# Band gap, density and lattice parameter a computed for crystals of space group F-43m that contain thallium

Using GPAW at the PBE level, we obtain the band gap, density and lattice parameter a for 10 crystals of space group F-43m that contain thallium. The table below summarizes them.

```
crystal     band gap (eV)  density (g/cm³)   a (Å)
NaTlGeF6              5.0             4.58  8.4345
K2InTl                0.0             4.86  8.1603
Na2InTl               0.0             5.67  7.5362
Li2InTl               0.0             6.47  6.9914
CaLaTlMoO6            1.5             6.60  8.3328
LaMgTlMoO6            1.1             7.23  8.0115
SrLaTlWO6             2.3             7.33  8.6349
LaTlCdMoO6            1.8             7.53  8.2976
LaZnTlMoO6            1.3             7.67  8.0417
LaMnTlMoO6            0.0             7.67  7.9948
```

For the lattice parameter a, SrLaTlWO6 marks the upper end of the table at 8.6349 Å, and Li2InTl marks the lower end at 6.9914 Å. On the whole, the lattice parameter a grows with the band gap, although the trend admits exceptions. One exception concerns LaMgTlMoO6 and K2InTl: LaMgTlMoO6 has the larger band gap, 1.1 eV compared with 0.0 eV, but its lattice parameter a, 8.0115 Å, is smaller than the 8.1603 Å of K2InTl.

PBE tends to overestimate volumes a little, so the densities it gives are slightly lower than measured.